r2SCAN calculations in the unnamed code give the densities of states near the Fermi level of the 14 crystals of three elements listed here. These calculations use structures previously relaxed with PBE+D3(BJ). The formula alone fixes the mean atomic mass, so it is not a result of the calculations.

```
crystal    structure  mean atomic mass (u)  DOS within 0.2 eV of the Fermi level (states/eV per atom)
LiTi3S6        P-3m1                 34.29                                                       0.34
NbPF           P-6m2                 47.63                                                       0.40
Ga2SeS2        P-3m1                 56.51                                                       0.33
Ti3Te2Se4      P-3m1                 79.41                                                       0.33
PtTeS          P-6m2                118.25                                                       0.53
Ti3Te2S4       P-3m1                 58.56                                                       0.35
CdPtSb3         I4mm                134.55                                                       0.46
CaTe3N           R-3                 87.38                                                       0.24
CaSe3N           R-3                 58.20                                                       0.16
NbSeS             Pm                 67.98                                                       0.71
NbPCl          P-6m2                 53.11                                                       0.45
PtMoSe4        P-6m2                101.15                                                       0.51
LaTbTe6         Amm2                132.93                                                       0.23
NbPI           P-6m2                 83.59                                                       0.49
```

In this table, mean atomic mass and density of states near the Fermi level show no clear relation. The 4 crystals that contain niobium have a mean density of states near the Fermi level of 0.51 states/eV per atom, the others one of 0.35 states/eV per atom.